The table lists volume per atom and formation energy for 6 crystals that contain boron, calculated with PBEsol in the unnamed plane-wave code. The column for mean atomic mass is taken from the formula, not from the calculations.

```json
[
  {"crystal": "AlB2N3 (Cmc2_1)", "mean atomic mass (u)": 15.1, "volume per atom (Å³)": 7.196, "formation energy (eV/atom)": -1.13},
  {"crystal": "MnAl2B6 (R-3m)", "mean atomic mass (u)": 19.3, "volume per atom (Å³)": 7.941, "formation energy (eV/atom)": -0.13},
  {"crystal": "GaB6P7 (R3m)", "mean atomic mass (u)": 25.1, "volume per atom (Å³)": 12.524, "formation energy (eV/atom)": -0.32},
  {"crystal": "Al2InB3SbAs5 (Cm)", "mean atomic mass (u)": 58.1, "volume per atom (Å³)": 19.534, "formation energy (eV/atom)": 0.11},
  {"crystal": "Zr2RuB (P6_3/mmc)", "mean atomic mass (u)": 73.6, "volume per atom (Å³)": 15.957, "formation energy (eV/atom)": -0.23},
  {"crystal": "ZnAlIr4B4 (C2/m)", "mean atomic mass (u)": 90.4, "volume per atom (Å³)": 11.082, "formation energy (eV/atom)": -0.39}
]
```

Al2InB3SbAs5 tops the table in volume per atom with 19.534 Å³, while AlB2N3 comes last with 7.196 Å³. In most pairs, the crystal with the larger volume per atom also has the higher formation energy. GaB6P7 and MnAl2B6 go against this. The volume per atom is 12.524 Å³ for GaB6P7 and 7.941 Å³ for MnAl2B6, while the formation energy is -0.32 eV/atom for GaB6P7 and -0.13 eV/atom for MnAl2B6, so GaB6P7 has the lower formation energy despite its larger volume per atom.